Calculated maximum gap near the Fermi level and substitution energy for point defects in crystals that contain titanium

Below you will find maximum gap near the Fermi level and substitution energy of 6 point defects in crystals that contain titanium. The numbers come from PBEsol calculations run in VASP 6.6.1.

| crystal | crystal structure | defect | max. gap near the Fermi level (eV) | substitution energy (eV) |
|---|---|---|---|---|
| PbTiO3 | P4mm | In-doped, cell of 30 atoms | 2.00 | 6.30 |
| TiPtSn | half-Heusler | V-doped, cell of 24 atoms | 0.46 | 1.84 |
| LaTiNO2 | I2_12_12_1 | Zr-doped, cell of 30 atoms | 1.57 | 1.58 |
| TiO2 | P4_2/mnm | Lu-doped, cell of 24 atoms | 2.04 | 1.52 |
| Hf2TiVO8 | Pm | F-doped, cell of 24 atoms | 2.61 | 0.23 |
| BaTiO3 | P4mm | Lu-doped, cell of 40 atoms | 2.04 | 0.20 |

Sorting by maximum gap near the Fermi level mostly sorts by substitution energy in reverse: crystals with a larger maximum gap near the Fermi level generally show a lower substitution energy. In-doped PbTiO3 and V-doped TiPtSn are a case where it does not hold. In-doped PbTiO3 has 2.00 eV for maximum gap near the Fermi level and V-doped TiPtSn has 0.46 eV, yet the substitution energy of In-doped PbTiO3 is higher, at 6.30 eV against 1.84 eV. The largest maximum gap near the Fermi level in the table belongs to F-doped Hf2TiVO8, at 2.61 eV, and the smallest to V-doped TiPtSn, at 0.46 eV. All defects here are neutral. Energies refer to atoms exchanged with the pure elements.